### Calculated elastic constant C11 and lattice parameter a for crystals of space group P-4m2 that contain sulfur

Calculated elastic constant C11 and lattice parameter a for 8 crystals of space group P-4m2 that contain sulfur (Stillinger-Weber, LAMMPS 22 Jul 2025).

| crystal | C11 (GPa) | a (Å) |
|---|---|---|
| Zn4TeSeS2 | 153 | 4.016 |
| Zn6Te3SeS2 | 148 | 4.104 |
| ZnCd2HgS4 | 123 | 4.063 |
| Zn6Te4SeS | 121 | 4.172 |
| Hg6SeS5 | 99 | 4.166 |
| Cd4TeS3 | 99 | 4.207 |
| Cd4TeSeS2 | 92 | 4.250 |
| Hg4TeS3 | 82 | 4.213 |

Of all entries, Zn4TeSeS2 shows the highest elastic constant C11 (153 GPa) and Hg4TeS3 the lowest (82 GPa). There is a general tendency here for a larger lattice parameter a to go with a lower elastic constant C11. Against the trend, Zn6Te3SeS2 has an elastic constant C11 of 148 GPa, higher than the 123 GPa of ZnCd2HgS4, even though its lattice parameter a of 4.104 Å is larger than the 4.063 Å of ZnCd2HgS4.